# Computed density of states near the Fermi level and work function for films that contain niobium

Here are the density of states near the Fermi level and work function I calculated for 8 films that contain niobium, using rev-vdW-DF2 as implemented in VASP. The geometries come from an earlier relaxation with PBE, not from these calculations.

```
crystal         crystal structure                    film  DOS within 0.2 eV of the Fermi level (states/eV per atom)  work function (eV)
Nb4N5(001)                   I4/m                   6.4 Å                                                       0.37               3.423
TaNb2N3(10-10)                  –  8 Å, Ta at the surface                                                       0.48               4.223
TiNbN2(11-20)               P-6m2                   8.9 Å                                                       0.67               4.167
TiTaNbC3(010)                Imm2                   4.4 Å                                                       0.46               3.756
NbN(10-10)              NiAs type                  10.3 Å                                                       0.52               3.964
ZrTiNb2N4(010)               C2/m                   7.8 Å                                                       0.58               3.716
NbC(110)              zinc blende                   3.4 Å                                                       1.06               4.498
TaNbAsP(010)                 Imm2                   5.1 Å                                                       0.98               4.675
```

Of all the crystals in the table, NbC(110) has the highest density of states near the Fermi level, at 1.06 states/eV per atom, while Nb4N5(001) has the lowest, at 0.37 states/eV per atom. The density of states near the Fermi level follows the work function fairly well, in the sense that crystals whose work function is larger mostly have a higher density of states near the Fermi level too.

An example that does not follow the pattern is TaNb2N3(10-10), whose work function of 4.223 eV exceeds the 3.716 eV of ZrTiNb2N4(010), while the density of states near the Fermi level of TaNb2N3(10-10) (0.48 states/eV per atom) is lower than that of ZrTiNb2N4(010) (0.58 states/eV per atom). The 5 crystals that contain nitrogen have a mean density of states near the Fermi level of 0.52 states/eV per atom, while the others average 0.83 states/eV per atom.